**Formation energy, density, minimum direct gap and mean nearest-neighbour distance across crystals that contain oxygen**

This table covers 7 crystals that contain oxygen. It shows formation energy, density, minimum direct gap and mean nearest-neighbour distance. These were computed with r2SCAN, using VASP.

| crystal | formation energy (eV/atom) | density (g/cm³) | minimum direct gap (eV) | mean nearest-neighbour distance (Å) |
|---|---|---|---|---|
| NaLaW2O8 (I-4) | -2.76 | 6.6 | 4.6 | 1.914 |
| Sr2TiSnO6 (I4/m) | -3.01 | 5.8 | 3.5 | 2.103 |
| TiSn2O6 (C2) | -2.25 | 5.5 | 3.7 | 1.920 |
| ZnAgSbO4 (I-4) | -1.14 | 5.3 | 0.9 | 1.969 |
| LiCoO2 (R-3m) | -1.80 | 5.1 | 1.9 | 1.958 |
| NaAs3H2O9 (P-1) | -1.38 | 3.8 | 3.7 | 1.555 |
| SnS2O6 (Pa-3) | -1.40 | 3.7 | 3.0 | 1.598 |

There is a tendency here. A higher formation energy mostly means a lower density. Compare ZnAgSbO4 with SnS2O6. ZnAgSbO4 has the higher formation energy: -1.14 eV/atom against -1.40 eV/atom. Its density is higher, though: 5.3 g/cm³ against 3.7 g/cm³. The highest formation energy in the table belongs to ZnAgSbO4. The lowest belongs to Sr2TiSnO6.